This table summarizes calculated values of distance to the site's neighbours and change in volume per atom for 8 point defects in crystals that contain oxygen. Each value comes from PET-OMat-S, as implemented in UPET.

```
crystal  crystal structure                      defect  mean distance to neighbours (Å)  change in volume (%)
CaCu2O3               Pmmn                     16.7% H                             1.62                 -2.76
TiSiO4              I4_1md                     16.7% V                             1.95                 -0.41
ZnO               wurtzite  Mg-doped, cell of 36 atoms                             1.99                 -0.09
ZrHfO4                  Pc                     6.25% F                             2.20                  0.33
GaInO3                 R3c                    12.5% Pb                             2.33                  1.18
Ta2O5                 Pmmn                      10% Cl                             2.53                  8.56
Rh2O3                 R-3c                     16.7% P                             2.18                  9.10
BaO2                I4/mmm                      25% Cl                             3.22                 34.33
```

In most cases, a crystal with a larger change in volume per atom than another also has a larger distance to the site's neighbours. Not every pair follows this pattern. Although Rh2O3 with 16.7% P has a larger change in volume per atom than GaInO3 with 12.5% Pb, 9.10 % versus 1.18 %, its distance to the site's neighbours of 2.18 Å is smaller than that of GaInO3 with 12.5% Pb, which is 2.33 Å.